Here are distance to the site's neighbours and change in volume per atom for 9 indium-doped crystals. The calculations used PET-OMat-S and were carried out in UPET 0.3.1.

```
crystal   crystal structure                                                              defect  mean distance to neighbours (Å)  change in volume (%)
AlN             zinc blende                                          In-doped, cell of 54 atoms                            2.108                   1.6
Ti2Si3C5               P3m1                                          In-doped, cell of 30 atoms                            2.214                   1.7
MgZnO2                 C2/m                                          In-doped, cell of 36 atoms                            2.218                   3.1
SiGe            zinc blende                                          In-doped, cell of 54 atoms                            2.575                   1.2
Ge                 P6_3/mmc  In-doped, −2% biaxial strain in the (0001) plane, cell of 36 atoms                            2.581                   0.7
Ge5Sn                  P3m1                                          In-doped, cell of 24 atoms                            2.623                  −0.3
AlAs            zinc blende                                          In-doped, cell of 32 atoms                            2.636                   1.4
Cr2CdSe4             spinel                                          In-doped, cell of 28 atoms                            2.646                   0.5
PbTe              rock salt                                          In-doped, cell of 32 atoms                            3.235                  −0.8
```

Crystals with a larger distance to the site's neighbours mostly have a smaller change in volume per atom. Compare In-doped MgZnO2 with In-doped AlN. The distance to the site's neighbours of In-doped MgZnO2, 2.218 Å, is larger than the 2.108 Å of In-doped AlN. The change in volume per atom of In-doped MgZnO2, 3.1 %, is larger than the 1.6 % of In-doped AlN. This goes against the tendency. A further case runs against the tendency. For In-doped AlAs, the distance to the site's neighbours is 2.636 Å, and for In-doped Ge it is 2.581 Å. The change in volume per atom of In-doped AlAs is larger, at 1.4 % compared to 0.7 % for In-doped Ge. In-doped Ge5Sn and In-doped AlAs share almost the same distance to the site's neighbours: 2.623 Å against 2.636 Å. Their change in volume per atom differs clearly: −0.3 % against 1.4 %.